We report here the band gap and formation energy of 16 crystals of space group I-42m, as calculated at the PBEsol level in ABINIT. The mean atomic mass is not a calculated quantity but follows directly from the chemical formula. It is well established that PBEsol tends to underestimate band gaps relative to measurement. It should be borne in mind that some of these crystals are purely hypothetical, and calculations of this type do not reveal which of them can be made.

\begin{tabular}{lrrr}
\hline
crystal & mean atomic mass (u) & band gap (eV) & formation energy (eV/atom) \\
\hline
Ga4Bi2SbP & 106 & 0.0 & -0.0573 \\
Ca2GaAgTe4 & 96 & 1.2 & -0.7216 \\
Cu2AgSbSe4 & 84 & 0.0 & -0.1199 \\
Cu2AgAsSe4 & 78 & 0.0 & -0.0914 \\
AlGa2InAs4 & 73 & 0.5 & -0.3064 \\
TiAg4S4 & 68 & 1.2 & -0.4841 \\
ZrHf2TiS8 & 63 & 0.6 & -1.3319 \\
Ba6SiGeO10 & 60 & 3.2 & -2.7493 \\
Al4SbAs3 & 57 & 1.0 & -0.3426 \\
ZrHf2TiO8 & 52 & 3.4 & -3.4533 \\
KAg2PS4 & 52 & 1.1 & -0.4979 \\
Zn2GaCuS4 & 49 & 1.3 & -0.7198 \\
LaLuAl2O6 & 46 & 3.8 & -3.3537 \\
KTi2BiO6 & 44 & 2.2 & -2.4739 \\
KLaTi2O6 & 37 & 2.0 & -3.1251 \\
Rb2KVO8 & 32 & 1.1 & -1.3491 \\
\hline
\end{tabular}

The 6 crystals that contain oxygen have a mean band gap of 2.6 eV, compared with 0.7 eV for the remainder. A larger band gap is, on the whole, accompanied by a lower formation energy. The comparison of TiAg4S4 with ZrHf2TiS8 runs counter to this trend. Although TiAg4S4 has the larger band gap of the two (1.2 eV against 0.6 eV), its formation energy is higher (−0.4841 eV/atom against −1.3319 eV/atom).